**Reading a table of crystals of four elements: lattice thermal conductivity at 300 K and transverse speed of sound**

Consider the following 6 crystals of four elements. Their lattice thermal conductivity at 300 K and transverse speed of sound were calculated using UPET at the PET-OMAD-S level, and the results are given in the table. Unlike the other columns, the mean atomic mass needs no calculation beyond the formula itself.

| crystal | lattice thermal conductivity at 300 K (W/(m K)) | mean atomic mass (u) | transverse speed of sound (km/s) |
|---|---|---|---|
| B3SbAsP (Imm2) | 154 | 43.35 | 4.3 |
| Al2InSbP2 (Cm) | 18 | 58.75 | 2.8 |
| AlGa2SbP2 (I-4m2) | 18 | 58.36 | 2.9 |
| Zn2AlCuS4 (I-42m) | 14 | 43.69 | 2.9 |
| Al2In2SbAs3 (Amm2) | 11 | 78.77 | 2.4 |
| Mg2Zn2CdS5 (I-4m2) | 10 | 45.21 | 2.5 |

The transverse speed of sound and the lattice thermal conductivity at 300 K broadly rise together: the crystals with a higher transverse speed of sound are, for the most part, those with a higher lattice thermal conductivity at 300 K. This does not hold for every pair. Although the transverse speed of sound of Zn2AlCuS4 (2.9 km/s) is higher than that of Al2InSbP2 (2.8 km/s), the lattice thermal conductivity at 300 K of Zn2AlCuS4 is lower: 14 W/(m K) against 18 W/(m K).

Looking down the transverse speed of sound column, the values run from 2.4 km/s for Al2In2SbAs3 up to 4.3 km/s for B3SbAsP. Averaged over the 3 crystals that contain phosphorus, the transverse speed of sound comes to 3.3 km/s, compared with 2.6 km/s for the rest.